## Calculated minimum direct gap and lattice parameter a of crystals of space group P3m1 that contain selenium

Calculated values of minimum direct gap and lattice parameter a are reported here for 8 crystals of space group P3m1 that contain selenium. They were obtained with VASP at the AM05+U level.

```
crystal	minimum direct gap (eV)	a (Å)
MgZn3Se2S2	1.96	3.9253
Mg2Zn2SeS3	2.26	3.9254
Zn2Pb2SeS3	1.20	3.9416
Zn3CdSe2S2	1.59	3.9539
Zn3HgSe2S2	0.94	3.9636
Zn2Cd2SeS3	1.44	3.9823
Zn2Hg2SeS3	0.40	3.9942
Zn2CdSe3	1.03	4.0622
```

The values of lattice parameter a span the interval between 3.9253 Å, for MgZn3Se2S2, and 4.0622 Å, for Zn2CdSe3. Crystals with a larger minimum direct gap generally have a smaller lattice parameter a, although the trend is not without exceptions. Mg2Zn2SeS3 and MgZn3Se2S2 provide a counterexample. The minimum direct gap of Mg2Zn2SeS3 is larger (2.26 eV against 1.96 eV), but the lattice parameter a of Mg2Zn2SeS3 is larger (3.9254 Å against 3.9253 Å).